For 8 crystals that contain arsenic, the transverse speed of sound and elastic constant C33 were calculated with PET-OMAD-S, using UPET, and are listed below. Unlike the other columns, the mean atomic mass comes directly from the formula.

<table>
<tr><th>crystal</th><th>structure</th><th>transverse speed of sound (km/s)</th><th>mean atomic mass (u)</th><th>C33 (GPa)</th></tr>
<tr><td>MgHfAs2</td><td>R-3m</td><td>2.375</td><td>88.16</td><td>121.46</td></tr>
<tr><td>MoSiAs</td><td>P4/nmm</td><td>3.032</td><td>66.32</td><td>277.69</td></tr>
<tr><td>In2SbAs</td><td>P-4m2</td><td>1.956</td><td>106.58</td><td>64.22</td></tr>
<tr><td>Ga3As2P</td><td>P3m1</td><td>2.791</td><td>65.00</td><td>136.66</td></tr>
<tr><td>Ga6As</td><td>R-3m</td><td>2.071</td><td>70.47</td><td>66.94</td></tr>
<tr><td>Ga2InAs2P</td><td>P3m1</td><td>2.480</td><td>72.51</td><td>126.84</td></tr>
<tr><td>Al3AsPN</td><td>P3m1</td><td>3.386</td><td>33.47</td><td>208.41</td></tr>
<tr><td>Al2In2SbAs3</td><td>R3m</td><td>2.401</td><td>78.77</td><td>105.87</td></tr>
</table>

Ordering the crystals by elastic constant C33 shows that the transverse speed of sound is generally higher where the elastic constant C33 is higher. The tendency does not hold for MgHfAs2 compared with Al2In2SbAs3. Although the elastic constant C33 of MgHfAs2 is higher, at 121.46 GPa against 105.87 GPa, its transverse speed of sound of 2.375 km/s is lower than the 2.401 km/s of Al2In2SbAs3.